Quantum ESPRESSO calculations at the PBEsol level provide the defect formation energy, outward shift of the neighbours and maximum shift of a host atom listed here for 8 oxygen vacancies in crystals that contain oxygen.

```
crystal   crystal structure                                                                             defect  defect formation energy (eV)  mean outward shift of neighbours (Å)  max. shift of a host atom (Å)
Zr3HfO8                Amm2                                          O vacancy (site 4 of 6), cell of 23 atoms                         6.020                                -0.044                          0.097
Ti2SO                  Imm2                                                        O vacancy, cell of 31 atoms                         5.388                                 0.078                          0.116
La2O3                 P-3m1                                          O vacancy (4-fold site), cell of 29 atoms                         0.809                                 0.071                          0.120
LiNbO3                  R-3                                                        O vacancy, cell of 39 atoms                         5.671                                 0.115                          0.273
LaYNb2O8                 C2                                          O vacancy (site 1 of 4), cell of 23 atoms                         5.805                                 0.028                          0.184
TaVO4                  Cmmm                                 O vacancy (next to 2 Ta and 1 V), cell of 23 atoms                         6.165                                -0.068                          0.106
LiAlO2                 R-3m                                                        O vacancy, cell of 27 atoms                         6.865                                 0.010                          0.056
BaTiO3                 P4mm  O vacancy (next to 2 Ti), −1% biaxial strain in the (001) plane, cell of 29 atoms                         5.573                                 0.091                          0.109
```

With 0.115 Å, the O vacancy in LiNbO3 has the largest outward shift of the neighbours listed, while the O vacancy in TaVO4 has the smallest at -0.068 Å. Where the defect formation energy is higher, the outward shift of the neighbours tends to be smaller. Not every pair follows this. For the O vacancy in LiNbO3, the defect formation energy is higher than for the O vacancy in La2O3 (5.671 eV against 0.809 eV), but the outward shift of the neighbours is larger (0.115 Å against 0.071 Å).

For the defect energies, the defects are neutral and the reference for exchanged atoms is the pure elements.